## A table of band gap, density, electronic permittivity and static permittivity for crystals of space group P-43m

What follows is a table of 16 crystals of space group P-43m with their band gap, density, electronic permittivity and static permittivity, each value calculated with PBEsol in VASP.

```
crystal,band gap (eV),density (g/cm³),electronic relative permittivity,static relative permittivity
Hf3TiO8,3.399,9.370,5.54,30.5
Mg3ZnS4,2.864,2.552,4.55,7.2
ZrHf3O8,4.231,9.721,5.32,33.3
Mg3BeTe4,2.370,4.062,6.13,8.4
VCu3Se4,0.821,5.514,8.77,9.2
CuBC4N4,3.311,1.909,3.26,3.4
ZrSn3C4,1.669,6.400,11.10,16.1
ZnBe3Te4,1.798,5.320,7.90,9.3
NaLi7O4,4.518,2.115,2.97,8.8
VCu3S4,1.046,4.077,7.48,7.8
Na3CaYTe4,2.200,3.492,4.96,8.1
Na3LiCl4,4.943,1.685,2.22,4.0
Si3GeC4,1.523,3.969,7.38,10.6
Be4Te3Se,1.809,4.979,7.26,8.5
K7NaS4,2.269,1.850,3.23,7.1
RbK3Na4Te4,2.000,2.846,3.98,7.5
```

The static permittivity ranges from 3.4 for CuBC4N4 up to 33.3 for ZrHf3O8. The density follows the static permittivity fairly well, in the sense that crystals whose static permittivity is higher mostly have a higher density too. Not every pair fits, though. NaLi7O4 has a static permittivity of 8.8 and VCu3S4 one of 7.8, so NaLi7O4 is the one with the higher static permittivity, and still its density of 2.115 g/cm³ is lower than the 4.077 g/cm³ of VCu3S4. Among the crystals that contain oxygen, of which there are 3, the mean static permittivity comes to 24.2. The other crystals have a mean of 8.2.

Keep in mind that these calculations say nothing about whether every one of these crystals can be made, and some are known only on paper.